Values of mean nearest-neighbour distance and density for 15 crystals that contain indium follow. They were calculated with MS-PBEl in VASP. Unlike the other columns, the mean atomic mass is taken from the formula.

| crystal | structure | mean atomic mass (u) | mean nearest-neighbour distance (Å) | density (g/cm³) |
|---|---|---|---|---|
| InNi3 | I4/mmm | 72.72 | 2.583 | 9.595 |
| In2Ni6C | Fm-3m | 65.98 | 2.075 | 9.256 |
| GaInTe2 | I4/mcm | 109.94 | 2.851 | 5.941 |
| In4Sb3As | Amm2 | 112.44 | 2.759 | 5.505 |
| AgInTe2 | I-42d | 119.47 | 2.792 | 5.832 |
| In3Au2 | P-3m1 | 147.68 | 2.809 | 10.718 |
| V2In | I4/mmm | 72.23 | 2.636 | 7.520 |
| CaInAsO | P6_3mc | 61.45 | 2.314 | 4.634 |
| InN | zinc blende | 64.41 | 2.180 | 6.706 |
| InSb | Cmcm | 118.29 | 2.984 | 7.031 |
| In2O3 | R-3c | 55.53 | 2.152 | 7.032 |
| ScInS2 | R-3m | 55.97 | 2.757 | 3.994 |
| InAg3 | I4/mmm | 109.61 | 2.946 | 10.012 |
| In4AuPd | P4/mmm | 127.11 | 2.783 | 9.354 |
| Al7InP8 | P-3m1 | 34.47 | 2.515 | 3.413 |

A higher mean atomic mass tends to go with a larger mean nearest-neighbour distance, with some exceptions. In2Ni6C is an exception: its mean atomic mass is higher than that of Al7InP8 (65.98 u against 34.47 u), yet its mean nearest-neighbour distance is smaller (2.075 Å against 2.515 Å). The tendency fails for In4AuPd and InAg3 too: although the mean atomic mass of In4AuPd (127.11 u) is higher than that of InAg3 (109.61 u), its mean nearest-neighbour distance (2.783 Å) is smaller than that of InAg3 (2.946 Å).